Longitudinal speed of sound and phonon-limited resistivity at 300 K of crystals that contain lithium

For 7 crystals that contain lithium, longitudinal speed of sound and phonon-limited resistivity at 300 K were calculated with r2SCAN in the unnamed plane-wave code, and the table gives the results.

```
crystal             longitudinal speed of sound (km/s)  resistivity from phonons at 300 K (μΩ cm)
Li2TiAl (Heusler)                                 7.16                                         54
Li2ZnAl (F-43m)                                   5.92                                          6
CaLi (CsCl type)                                  4.80                                          6
LiAl3 (Cu3Au type)                                7.64                                          5
LiAg7 (Fm-3m)                                     3.81                                          3
Li3Cu (Cu3Au type)                                4.28                                         15
LiLu (CsCl type)                                  3.18                                         21
```

Phonon-limited resistivity at 300 K and longitudinal speed of sound show no clear relation in this table. Split by whether they contain aluminium, the crystals give mean longitudinal speeds of sound of 6.91 km/s for the 3 that do and 4.02 km/s for the others. LiAl3 has the highest longitudinal speed of sound in the table, 7.64 km/s. The lowest belongs to LiLu, with 3.18 km/s.